## Results for crystals that contain aluminium: density of states near the Fermi level, degree of spin polarisation near the Fermi level and maximum atomic spin moment

We calculate the density of states near the Fermi level, degree of spin polarisation near the Fermi level and maximum atomic spin moment of 8 crystals that contain aluminium with LDA, using GPAW 26.7.0, and collect the values in the table below. A relaxation with PBE provides the crystal structures used here. Unlike the other values, the mean atomic mass follows from the formula and requires no calculation.

| crystal | DOS within 0.2 eV of the Fermi level (states/eV per atom) | degree of spin polarisation (%) | mean atomic mass (u) | max. spin moment of an atom (μB) |
|---|---|---|---|---|
| AlCo (Pmm2) | 0.966 | 42.35 | 43 | 1.055 |
| Al2CoPt (P4/mmm) | 0.489 | 1.44 | 77 | 0.589 |
| MnAlInCu (P4mm) | 0.436 | 1.91 | 65 | 2.454 |
| MnAl2Cu (P4/mmm) | 0.453 | 14.72 | 43 | 2.025 |
| TiAl4Mo (F222) | 1.123 | 1.19 | 42 | 0.173 |
| MnZnAlCu (P4mm) | 0.449 | 23.68 | 53 | 2.327 |
| CrAlInCu (P4mm) | 0.556 | 14.23 | 64 | 2.085 |
| AlFe (CsCl type) | 1.123 | 69.38 | 41 | 0.671 |

In most cases, a crystal with a larger maximum atomic spin moment has a lower density of states near the Fermi level. AlCo and Al2CoPt go against this tendency: AlCo has the larger maximum atomic spin moment (1.055 μB against 0.589 μB), yet its density of states near the Fermi level is higher (0.966 states/eV per atom against 0.489 states/eV per atom). The maximum atomic spin moment is largest for MnAlInCu, at 2.454 μB, and smallest for TiAl4Mo, at 0.173 μB.